For 8 crystals of space group F-43m, we compute the minimum optical phonon frequency and maximum zone-centre phonon frequency without LO shift with MACE-MPA-0, using MACE 0.3.16, and collect the results in the table below. We do not calculate the mean atomic mass. We take it from the formula of each crystal.

| crystal | mean atomic mass (u) | min. optical phonon at Γ (cm⁻¹) | max. phonon at Γ, no LO shift (cm⁻¹) |
|---|---|---|---|
| Au2PdSn | 154.8 | 79.77 | 116 |
| InNi2Au | 107.3 | 97.86 | 165 |
| BaSrFeBiSe6 | 96.4 | -78.92 | 166 |
| InAu4P | 155.6 | -109.09 | 197 |
| LiNiRhBi | 94.4 | 109.72 | 326 |
| LaTiFePbO6 | 54.6 | -188.52 | 574 |
| RbSrLaMoO6 | 50.4 | -162.98 | 792 |
| NaHfTiBiO6 | 55.4 | -241.16 | 855 |

Of all the crystals here, NaHfTiBiO6 shows the highest maximum zone-centre phonon frequency without LO shift, at 855 cm⁻¹, while Au2PdSn shows the lowest maximum zone-centre phonon frequency without LO shift, at 116 cm⁻¹. The mean atomic mass and the maximum zone-centre phonon frequency without LO shift mostly move in opposite directions: a higher mean atomic mass usually comes with a lower maximum zone-centre phonon frequency without LO shift. The trend breaks for InAu4P and InNi2Au. Although the mean atomic mass of InAu4P is higher (155.6 u, compared with 107.3 u for InNi2Au), the maximum zone-centre phonon frequency without LO shift of InAu4P is higher (197 cm⁻¹, compared with 165 cm⁻¹). For the maximum zone-centre phonon frequency without LO shift, we find a mean of 740 cm⁻¹ among the 3 crystals that contain oxygen and a mean of 194 cm⁻¹ among the others. We list imaginary phonon frequencies as negative numbers in the table. Whenever one appears, the structure is not stable in the form we give it.